Each row is one of 6 crystals of space group Pm, and the columns give its bulk modulus and transverse speed of sound as calculated with PET-MAD-S 1.6 using UPET.

```
crystal	bulk modulus (GPa)	transverse speed of sound (km/s)
Bi4SeS3I4	14.71	1.08
Ga4In4Sb7As	45.98	2.10
Si8Ge6SnPb5	57.08	2.28
Zn6Be4Te6SeS3	57.13	2.46
ZrTi3Si3Ge	132.26	4.01
TiVW2C2	266.78	3.04
```

Start with the extremes: the bulk modulus is highest for TiVW2C2, at 266.78 GPa, and lowest for Bi4SeS3I4, at 14.71 GPa. Where the transverse speed of sound is higher, the bulk modulus is usually higher too. One pair that goes against it is ZrTi3Si3Ge (transverse speed of sound 4.01 km/s, bulk modulus 132.26 GPa) and TiVW2C2 (transverse speed of sound 3.04 km/s, bulk modulus 266.78 GPa). ZrTi3Si3Ge has the higher transverse speed of sound, yet its bulk modulus is lower.